### Band gaps of crystals that contain selenium

Using GPAW 26.7.0, I obtained the band gaps of 10 crystals that contain selenium at the MS2 level. These calculated values are listed in the table. The structures used here had been relaxed with r2SCAN in advance. The mean atomic mass column requires no calculation, as it is determined by the formula of each crystal.

| crystal | structure | band gap (eV) | mean atomic mass (u) |
|---|---|---|---|
| Pb2TeSe | P4/mmm | 0.16 | 155.2 |
| PtPb3TeSe3 | P4/mmm | 0.00 | 147.6 |
| CsAu3Se2 | P-3m1 | 2.01 | 147.0 |
| Cs2Pd2PtSe4 | Fmmm | 1.32 | 110.0 |
| GaHgSe2 | R-3m | 0.00 | 107.1 |
| Bi2SeO2 | I4/mmm | 0.54 | 105.8 |
| ZnCdCu4Ge2Se8 | Amm2 | 0.00 | 75.6 |
| Pd4Se3S5 | R3 | 0.00 | 68.6 |
| ZnCu2GeSe2S2 | Fmm2 | 0.31 | 60.9 |
| KPH2SeO3 | Cm | 4.60 | 24.9 |

Across this set, the mean atomic mass does not follow the band gap in any clear way.